### Computed density, volume per atom, formation energy and density of states near the Fermi level of crystals that contain tantalum

The following 12 crystals that contain tantalum were calculated with PBEsol. The program was VASP 6.6.1. The table shows their density, volume per atom, formation energy and density of states near the Fermi level.

```
crystal               density (g/cm³)  volume per atom (Å³)  formation energy (eV/atom)  DOS within 0.2 eV of the Fermi level (states/eV per atom)
HfTa3N4 (R-3m)                  15.11                10.680                     -1.3034                                                        0.4
SrCaTaRuO6 (F-43m)               6.84                12.277                     -2.5419                                                        0.3
Ti2TaC2 (P6_3/mmc)               8.00                12.480                     -0.6978                                                        0.6
LiLaTa2O6 (P4/mmm)               7.89                12.708                     -2.8096                                                        0.3
LaTaZn2N4 (I-4m2)                8.14                12.922                     -0.5894                                                        0.0
TaVGe (P4/nmm)                  11.29                14.924                     -0.4163                                                        0.6
TaPd5 (F-43m)                   12.90                15.300                     -0.1104                                                        0.5
Ta2Re3 (R-3m)                   19.49                15.688                     -0.1742                                                        0.6
TaNb2Ge6 (C222)                  9.34                15.849                     -0.4021                                                        0.4
Ta2WMo2 (C2/m)                  15.11                16.214                     -0.1036                                                        0.5
Ta2Co (antifluorite)            13.82                16.849                      0.2792                                                        1.2
TaNbAs2 (Pmm2)                  10.28                17.104                     -0.6722                                                        0.2
```

Among these crystals, the density of Ta2Re3 is highest, namely 19.49 g/cm³. That of SrCaTaRuO6 is lowest, namely 6.84 g/cm³. A trend is visible. Crystals with a higher density mostly show a higher formation energy. Compare HfTa3N4 and TaNb2Ge6. The density of HfTa3N4 is higher, at 15.11 g/cm³ against 9.34 g/cm³. Yet its formation energy is lower: -1.3034 eV/atom against -0.4021 eV/atom. The same holds for Ta2Re3 and Ta2Co. The density of Ta2Re3 is 19.49 g/cm³, and that of Ta2Co is 13.82 g/cm³. Thus Ta2Re3 has the higher density. Its formation energy of -0.1742 eV/atom is nevertheless lower than the 0.2792 eV/atom of Ta2Co. Compare Ti2TaC2 and LiLaTa2O6. Their density is nearly the same, 8.00 g/cm³ and 7.89 g/cm³. Their formation energy, however, differs clearly: -0.6978 eV/atom and -2.8096 eV/atom.